**Values of density, mean nearest-neighbour distance and formation energy across crystals that contain hafnium**

The table below holds the density, mean nearest-neighbour distance and formation energy of 14 crystals that contain hafnium, obtained from PW91 calculations performed in VASP.

| crystal | structure | density (g/cm³) | mean nearest-neighbour distance (Å) | formation energy (eV/atom) |
|---|---|---|---|---|
| ZrHfO4 | P-4m2 | 8.13 | 2.0736 | -3.57 |
| HfTiRuN3 | P3m1 | 9.82 | 2.1634 | -1.00 |
| ZrHfSnO6 | P3m1 | 8.04 | 2.1999 | -2.86 |
| HfTiWN3 | P3m1 | 11.90 | 2.1802 | -1.14 |
| HfTiO4 | P4/nbm | 7.61 | 1.9311 | -3.35 |
| HfTa2N3 | P-6 | 13.44 | 2.1061 | -1.38 |
| Hf3Ti2N5 | I4/mmm | 10.59 | 2.1936 | -1.77 |
| ZrHfSiGeO8 | Pmmm | 6.21 | 1.9396 | -2.69 |
| ZrHfSe4 | P-4m2 | 6.72 | 2.6849 | -1.08 |
| HfSnSe4 | P-4m2 | 6.61 | 2.6726 | -0.62 |
| HfCo | CsCl type | 12.57 | 2.7314 | -0.41 |
| HfO2 | rutile | 9.18 | 2.0956 | -3.64 |
| HfRuSe4 | P4/mmm | 7.84 | 2.7044 | -0.48 |
| BaCaHf2O6 | P4/mmm | 7.33 | 2.2305 | -3.42 |

At the extremes of density lie HfTa2N3, with 13.44 g/cm³, and ZrHfSiGeO8, with 6.21 g/cm³. Across these crystals, the formation energy does not follow the density in any evident way.

Calculated densities are expected to be slightly low, since PW91 typically overestimates volumes a little.